**Computed density, formation energy and volume per atom across crystals that contain boron**

Calculated density, formation energy and volume per atom for 14 crystals that contain boron (PBEsol, GPAW). Unlike the other columns, the mean atomic mass follows from the formula alone.

```
crystal      structure  density (g/cm³)  formation energy (eV/atom)  volume per atom (Å³)  mean atomic mass (u)
Al2B4P5N          C222             2.86                     -0.1592                 12.87                  22.2
CoPdB2          Pmn2_1             8.68                     -0.2288                  8.95                  46.7
CaSiB12         P4/mmm             2.35                      0.0459                 10.01                  14.1
Hf2AlB2           Cmmm            10.35                     -0.7408                 13.02                  81.1
Al2MoB2           Imm2             4.60                      0.0272                 12.38                  34.3
AlIn4BBi4P2       C222             6.62                      0.1706                 29.16                 116.2
Ta4BC           P4/nbm            15.85                     -0.3804                 13.04                 124.4
MgB12C2           R-3m             2.57                     -0.0289                  7.68                  11.9
YNi4B           P6/mmm             7.73                     -0.5144                 11.98                  55.7
Mg2TiB6           Cmmm             3.30                     -0.4158                  9.02                  17.9
ScBN2               R3             3.00                     -1.1386                 11.61                  20.9
MoB2              R-3m             7.23                     -0.4906                  9.00                  39.2
YNi2B2C         I4/mmm             6.29                     -0.5618                 10.56                  40.0
NbRuB            P-62m             9.43                     -0.5664                 12.02                  68.3
```

There is a general tendency here for a larger volume per atom to go with a higher mean atomic mass. Against the trend, ScBN2 has a mean atomic mass of 20.9 u, lower than the 46.7 u of CoPdB2, even though its volume per atom of 11.61 Å³ is larger than the 8.95 Å³ of CoPdB2.